Below are the calculated lattice parameter a and density of 10 crystals with the fcc structure. All values come from AM05 calculations in VASP 6.6.1.

```json
[
  {"crystal": "Cu", "a (Å)": 3.566, "density (g/cm³)": 9.31},
  {"crystal": "Nb", "a (Å)": 4.183, "density (g/cm³)": 8.43},
  {"crystal": "Ta", "a (Å)": 4.171, "density (g/cm³)": 16.56},
  {"crystal": "Co", "a (Å)": 3.455, "density (g/cm³)": 9.49},
  {"crystal": "Sr", "a (Å)": 5.974, "density (g/cm³)": 2.73},
  {"crystal": "Sn", "a (Å)": 4.724, "density (g/cm³)": 7.48},
  {"crystal": "Mo", "a (Å)": 3.957, "density (g/cm³)": 10.28},
  {"crystal": "Pd", "a (Å)": 3.869, "density (g/cm³)": 12.21},
  {"crystal": "Ga", "a (Å)": 4.126, "density (g/cm³)": 6.59},
  {"crystal": "K", "a (Å)": 6.670, "density (g/cm³)": 0.88}
]
```

As a tendency, the lattice parameter a is smaller for the crystals with a higher density. Ta and Cu run against this tendency. The density is 16.56 g/cm³ for Ta and 9.31 g/cm³ for Cu, but the lattice parameter a of Ta, 4.171 Å, is larger than that of Cu, 3.566 Å. Among these crystals, the density is highest for Ta, at 16.56 g/cm³, and lowest for K, at 0.88 g/cm³.